### Density and minimum optical phonon frequency of crystals that contain bromine

Each of the 12 crystals that contain bromine in this table has its density and minimum optical phonon frequency given, calculated with MACE-MPA-0 in MACE 0.3.16.

| crystal | density (g/cm³) | min. optical phonon at Γ (cm⁻¹) |
|---|---|---|
| Co2PBr (P-6m2) | 6.262 | 57.81 |
| K3BrCl2 (P-6m2) | 2.142 | 53.11 |
| CdHgPBr (Pmm2) | 5.678 | 46.66 |
| NaAg4Br5 (C2/m) | 5.546 | 31.61 |
| CsCaBr3 (cubic perovskite) | 3.563 | 31.48 |
| Bi4SbBrO4 (C2/m) | 8.919 | 30.97 |
| Sc2BiBrO4 (P4/mmm) | 4.939 | 27.78 |
| CsBaBr3 (Pnma) | 3.867 | 15.82 |
| Cs2Ba2Br3Cl3 (P-4m2) | 3.130 | −31.32 |
| K2MoBr3Cl3 (R3m) | 3.022 | −33.82 |
| In3BrO4 (P4/mmm) | 6.374 | −74.75 |
| MoSnBr2N2 (P-6m2) | 4.964 | −286.99 |

The density ranges from 2.142 g/cm³ for K3BrCl2 up to 8.919 g/cm³ for Bi4SbBrO4. Between the minimum optical phonon frequency and the density there is no clear pattern here. Mean density: 2.765 g/cm³ for the 3 crystals that contain chlorine, 5.568 g/cm³ for all others. A word on the phonon table. Negative values mark imaginary frequencies, and a structure with an imaginary frequency is not stable in this form.